Calculated lattice parameter a, longitudinal speed of sound, shear modulus and elastic constant C44 of crystals with the zinc-blende structure

Listed here are 9 crystals with the zinc-blende structure together with their lattice parameter a, longitudinal speed of sound, shear modulus and elastic constant C44, as calculated in MACE at the MACE-MPA-0+D3(BJ) level.

```
crystal,a (Å),longitudinal speed of sound (km/s),shear modulus (GPa),C44 (GPa)
SiC,4.356,11.6,160.83,228
BSb,5.267,6.0,56.65,71
ZnO,4.599,5.9,39.72,65
InP,5.922,4.9,28.29,40
ZnSe,5.674,4.4,26.61,39
MgSe,5.932,4.8,17.67,26
CdS,5.873,3.9,12.13,22
CdSe,6.140,3.3,10.95,18
CdTe,6.548,3.0,10.53,17
```

Sorted by elastic constant C44, the crystals fall in exactly the same order as when sorted by shear modulus. Crystals that contain cadmium, of which there are 3, have a mean elastic constant C44 of 19 GPa. The rest average 78 GPa. For CdS 22 GPa, CdSe 18 GPa, CdTe 17 GPa, which differ only in one element taken from successive rows of the same group, the elastic constant C44 drops each time. In terms of elastic constant C44, SiC comes top with 228 GPa and CdTe bottom with 17 GPa.